The table lists the mean nearest-neighbour distance and surface energy of 15 films with (010) faces that contain silicon, calculated with SevenNet-0 in SevenNet.

```json
[
  {"crystal": "SiGeN2O(010)", "crystal structure": "Cc", "film": "5.7 Å", "mean nearest-neighbour distance (Å)": 1.680, "surface energy (J/m²)": 1.78},
  {"crystal": "SiC(010)", "crystal structure": "Cm", "film": "5.9 Å", "mean nearest-neighbour distance (Å)": 1.685, "surface energy (J/m²)": 0.30},
  {"crystal": "Si2GeN4(010)", "crystal structure": "P2_1/m", "film": "7.4 Å", "mean nearest-neighbour distance (Å)": 1.708, "surface energy (J/m²)": 2.32},
  {"crystal": "Sc2TiSiO7(010)", "crystal structure": "Cm", "film": "8.7 Å", "mean nearest-neighbour distance (Å)": 1.787, "surface energy (J/m²)": 1.17},
  {"crystal": "In2SiSnO7(010)", "crystal structure": "Cm", "film": "8.9 Å", "mean nearest-neighbour distance (Å)": 1.852, "surface energy (J/m²)": 0.90},
  {"crystal": "Si2P2S(010)", "crystal structure": "Cmc2_1", "film": "9.4 Å", "mean nearest-neighbour distance (Å)": 2.183, "surface energy (J/m²)": 0.51},
  {"crystal": "NiPtSi2(010)", "crystal structure": "Pmc2_1", "film": "22.9 Å", "mean nearest-neighbour distance (Å)": 2.343, "surface energy (J/m²)": 1.62},
  {"crystal": "CoAuSi2(010)", "crystal structure": "Pmn2_1", "film": "11.0 Å", "mean nearest-neighbour distance (Å)": 2.348, "surface energy (J/m²)": 0.71},
  {"crystal": "CoCuSiGe(010)", "crystal structure": "Pmn2_1", "film": "11.3 Å", "mean nearest-neighbour distance (Å)": 2.351, "surface energy (J/m²)": 1.18},
  {"crystal": "PdPtSi2(010)", "crystal structure": "Pmc2_1", "film": "12.2 Å", "mean nearest-neighbour distance (Å)": 2.411, "surface energy (J/m²)": 1.27},
  {"crystal": "TiVSi4(010)", "crystal structure": "Amm2", "film": "7.0 Å", "mean nearest-neighbour distance (Å)": 2.476, "surface energy (J/m²)": 1.58},
  {"crystal": "W2MoSi5Ge(010)", "crystal structure": "Cm", "film": "4.5 Å", "mean nearest-neighbour distance (Å)": 2.514, "surface energy (J/m²)": 1.21},
  {"crystal": "ZrWSi2(010)", "crystal structure": "Pmc2_1", "film": "5.0 Å", "mean nearest-neighbour distance (Å)": 2.561, "surface energy (J/m²)": 2.00},
  {"crystal": "TiSiGe(010)", "crystal structure": "C2/c", "film": "8.3 Å", "mean nearest-neighbour distance (Å)": 2.597, "surface energy (J/m²)": 1.07},
  {"crystal": "Zr2SiGe(010)", "crystal structure": "Pmn2_1", "film": "7.0 Å", "mean nearest-neighbour distance (Å)": 2.670, "surface energy (J/m²)": 1.91}
]
```

The values gave no indication of a clear link between the mean nearest-neighbour distance and the surface energy. A close match in mean nearest-neighbour distance between SiC(010) (1.685 Å) and Si2GeN4(010) (1.708 Å) was not reflected in the surface energy, which was 0.30 J/m² and 2.32 J/m², respectively. The highest surface energy in the table was found for Si2GeN4(010), at 2.32 J/m², and the lowest for SiC(010), at 0.30 J/m².